## Values of transverse speed of sound, elastic constant C44 and density for a set of crystals of four elements

The following transverse speed of sound, elastic constant C44 and density of 18 crystals of four elements were calculated with SevenNet 0.13.0 at the SevenNet-0 level. A note on the mass column. No calculation is needed for it. It comes from the chemical formula alone.

```
crystal     structure  transverse speed of sound (km/s)  mean atomic mass (u)  C44 (GPa)  density (g/cm³)
ZrTiCN         P4/mmm                              4.74                 41.28        101            5.957
Na2NbVO6        Fm-3m                              4.49                 28.58         64            4.029
ScAl2SbO6          R3                              3.90                 31.67         69            4.970
Rb2Al2SO3        R-3m                              3.02                 38.12         19            3.096
Hf2Ti2MoN5        R3m                              2.83                 61.87        126            9.755
BaSrRu2O6       Fm-3m                              2.82                 52.31         63            6.660
TaMnMoP3           R3                              2.54                 70.79         90            8.509
FeCo3Ni3Pd      P-4m2                              2.48                 64.39         91            9.348
ScInCdO4          R3m                              2.46                 48.03         26            5.612
TaMnAlCo        F-43m                              2.34                 80.45         75           10.010
Li3LaSbP         P3m1                              2.33                 52.08         22            4.188
MnFeCo3Ni3       R-3m                              2.32                 57.96         40            8.671
Sr2WTeO8          I-4                              2.14                 51.22         23            5.504
Zn5HgSe2S4       P3m1                              2.12                 67.81         20            5.022
MgCd2NiO4        P3m1                              1.98                 46.48         22            5.298
KNaBi2O6           R3                              1.95                 57.60         15            5.771
Cs2ScInF6       Fm-3m                              1.65                 53.96          7            4.269
Zn2InAgSe4      I-42m                              1.63                 83.67         18            5.287
```

There is a trend here. As the transverse speed of sound goes up, the elastic constant C44 tends to go up too. Expect some exceptions. Not every pair follows the trend. For Rb2Al2SO3 the transverse speed of sound is 3.02 km/s and the elastic constant C44 is 19 GPa. For TaMnAlCo they are 2.34 km/s and 75 GPa. So Rb2Al2SO3 has the higher transverse speed of sound, but its elastic constant C44 is lower. Compare two groups. Group one: the 3 crystals that contain indium, with a mean elastic constant C44 of 17 GPa. Group two: the rest, with 56 GPa.